# Worked example: minimum direct gap and effective electron mass of crystals that contain caesium

Using VASP 6.6.1 at the PBEsol level, we computed the minimum direct gap and effective electron mass of 9 crystals that contain caesium. The table collects these results.

\begin{tabular}{lrr}
\hline
crystal & minimum direct gap (eV) & electron mass (mₑ) \\
\hline
Cs2BrF (Heusler) & 4.764 & 0.35 \\
CsRbI2 (P4/mmm) & 3.460 & 0.31 \\
Cs2AgBiF6 (Fm-3m) & 3.313 & 0.70 \\
Cs2LiGaH4F2 (C2/m) & 2.371 & 0.58 \\
CsKPb2Cl6 (P4/mmm) & 1.839 & 0.26 \\
Cs2Pb2BrCl5 (I4/mmm) & 1.675 & 0.23 \\
Cs2TiCu2Se4 (P4\_2/mcm) & 1.588 & 0.77 \\
CsSb (P2\_1/c) & 0.580 & 0.40 \\
CsMgAgSe2 (P-4m2) & 0.571 & 0.12 \\
\hline
\end{tabular}

The minimum direct gap does not follow the effective electron mass in any recognisable way in this set. Of the crystals in the table, Cs2TiCu2Se4 has the largest effective electron mass, 0.77 mₑ, and CsMgAgSe2 has the smallest, 0.12 mₑ. If we take only the 3 crystals that contain fluorine, we find a mean effective electron mass of 0.54 mₑ, compared with 0.35 mₑ for all others. Keep in mind that these calculations say nothing about whether every one of these crystals can actually be made. Some are known only from calculations.